### Table of density of states near the Fermi level, Fermi velocity and density for crystals that contain gallium

Calculated with PBEsol in GPAW 26.7.0, the density of states near the Fermi level, Fermi velocity and density of 9 crystals that contain gallium are collected in the table below.

| crystal | DOS within 0.2 eV of the Fermi level (states/eV per atom) | mean Fermi velocity (×10⁵ m/s) | density (g/cm³) |
|---|---|---|---|
| LiGa (Fd-3m) | 0.18 | 5.4 | 4.254 |
| GaS (rock salt) | 0.42 | 8.8 | 4.846 |
| GaBSbAs (P3m1) | 0.41 | 8.4 | 5.923 |
| SrGaAg2 (R-3m) | 0.49 | 7.1 | 6.527 |
| GaSnTe2 (P4/mmm) | 0.50 | 6.4 | 6.621 |
| GaInAs2 (R-3m) | 0.53 | 8.0 | 6.740 |
| Ga2FeCo (P4/mmm) | 0.74 | 2.7 | 9.016 |
| GaCu2Ir (Heusler) | 0.45 | 6.8 | 12.565 |
| GaIr3 (Cu3Au type) | 1.12 | 3.0 | 19.018 |

Where the density is higher, the density of states near the Fermi level tends to be higher too. Not every pair follows this. For GaCu2Ir, the density is higher than for GaSnTe2 (12.565 g/cm³ against 6.621 g/cm³), but the density of states near the Fermi level is lower (0.45 states/eV per atom against 0.50 states/eV per atom). The highest density in the table belongs to GaIr3 (19.018 g/cm³), the lowest to LiGa (4.254 g/cm³).